### Density and mean nearest-neighbour distance of crystals of space group P6/mmm: calculated values

For 9 crystals of space group P6/mmm, the density and mean nearest-neighbour distance were calculated with LAK, using VASP. The results are collected in the following table. The mean atomic mass was derived from the formula of each crystal rather than from the calculations.

```
crystal   density (g/cm³)  mean nearest-neighbour distance (Å)  mean atomic mass (u)
AlB2                 3.20                               1.9409                  16.2
TiTaB4               8.39                               1.9901                  45.3
ZrB2                 5.97                               2.0804                  37.6
Lu2O3                7.72                               2.2299                  79.6
Y2O3                 3.95                               2.3085                  45.2
CoGe                 7.79                               2.4369                  65.8
BaSrPt10            15.06                               2.8133                 181.3
LaPt5               15.81                               2.8146                 185.7
LaPd5                9.29                               2.8273                 111.8
```

The mean nearest-neighbour distance and the mean atomic mass went largely together: a larger mean nearest-neighbour distance usually came with a higher mean atomic mass. This did not hold for ZrB2 and TiTaB4. The mean nearest-neighbour distance of ZrB2 was larger (2.0804 Å against 1.9901 Å), while its mean atomic mass was lower (37.6 u against 45.3 u).